### Calculated Fermi velocity and net spin moment per atom for crystals that contain silver

For 18 crystals that contain silver, we calculated the Fermi velocity and net spin moment per atom with PBEsol, using GPAW, and collect the results here.

| crystal | structure | mean Fermi velocity (×10⁵ m/s) | net moment per atom (μB) |
|---|---|---|---|
| CrFeCoAg | F-43m | 1.37 | 1.80 |
| FeAg | Cmmm | 3.87 | 1.39 |
| Co3Ag | Pmmm | 2.75 | 1.25 |
| Co2Ag | I4/mmm | 3.65 | 1.08 |
| MnAg2Si | Heusler | 6.67 | 1.02 |
| CoAgPtRu | Pmmm | 2.60 | 0.86 |
| Co2CuAg | P2/m | 3.00 | 0.83 |
| CoAg | CsCl type | 3.10 | 0.81 |
| Co2CuAg | Cm | 2.94 | 0.80 |
| CoAgIr | Imm2 | 3.15 | 0.69 |
| VAgSeO | Pmm2 | 2.86 | 0.47 |
| CoAg3 | Imm2 | 2.62 | 0.40 |
| AlCoAg | P3m1 | 3.11 | 0.33 |
| CuAgRhRu | F-43m | 2.27 | 0.30 |
| Ni2AgAu | Pmm2 | 2.37 | 0.17 |
| Ca2CoAg | P4/mmm | 2.53 | 0.17 |
| CoCuAgSn | F-43m | 4.57 | 0.16 |
| NiAg | CsCl type | 2.34 | 0.09 |

Comparing Fermi velocity with net spin moment per atom across the table reveals no clear pattern. The largest net spin moment per atom in the table belongs to CrFeCoAg (1.80 μB), the smallest to NiAg (0.09 μB). Not all of these crystals are necessarily possible to make, since some exist only on paper, and calculations of this kind cannot decide this.